We calculated the densities of states near the Fermi level of 9 crystals that contain cobalt using PBEsol as implemented in GPAW. The table below collects the values. The column of mean atomic masses derived from the formulas, not from the calculations.

| crystal | structure | DOS within 0.2 eV of the Fermi level (states/eV per atom) | mean atomic mass (u) |
|---|---|---|---|
| Lu3CoPt2Bi3 | Imm2 | 0.52 | 177.88 |
| Al2CoPt3 | P4mm | 0.71 | 116.36 |
| CoCuAgSn | Pmm2 | 0.46 | 87.26 |
| TaCoNi3Ge | P3m1 | 0.73 | 81.43 |
| CoRuSi2Sb2 | R3m | 0.31 | 76.62 |
| CoNiRuGe6 | Imm2 | 0.43 | 72.72 |
| CoPdMo2Si2 | R-3m | 0.67 | 68.90 |
| CoCu | C2 | 0.88 | 61.24 |
| Al4CoRu | R-3m | 0.51 | 44.66 |

The density of states near the Fermi level ranged from 0.31 states/eV per atom for CoRuSi2Sb2 to 0.88 states/eV per atom for CoCu. The densities of states near the Fermi level did not follow the mean atomic masses in any evident way.